Change in volume per atom and substitution energy of boron-doped crystals

Here we compare 11 boron-doped crystals by their change in volume per atom and substitution energy. Every value comes from a PBEsol calculation in Quantum ESPRESSO.

```
crystal	crystal structure	defect	change in volume (%)	substitution energy (eV)
ZrN	NiAs type	B-doped, +0.8% biaxial strain in the (0001) plane, cell of 36 atoms	0.3	3.27
Si2GeN4	Pm	B-doped, cell of 28 atoms	-2.4	2.76
Si2SnN4	P2_1/m	B-doped, cell of 28 atoms	-2.4	3.01
SiC	wurtzite	B-doped, −0.75% biaxial strain in the (0001) plane, cell of 36 atoms	0.8	2.27
TaNbCN	P3m1	B-doped, cell of 36 atoms	0.6	0.66
TiN	I4/mmm	B-doped, −1% biaxial strain in the (001) plane, cell of 32 atoms	0.5	2.89
GeSn	zinc blende	B-doped, cell of 32 atoms	-4.6	1.17
Si	diamond	B-doped, cell of 32 atoms	-3.0	0.58
HfSi4C5	I-4	B-doped, cell of 40 atoms	1.1	1.77
Si4SnC5	P3m1	B-doped, cell of 30 atoms	-2.3	2.50
C	diamond	B-doped, cell of 54 atoms	0.6	1.27
```

This set of crystals reveals no clear connection between the substitution energy and the change in volume per atom. The defects are neutral, and their energies refer to atoms exchanged with the pure elements.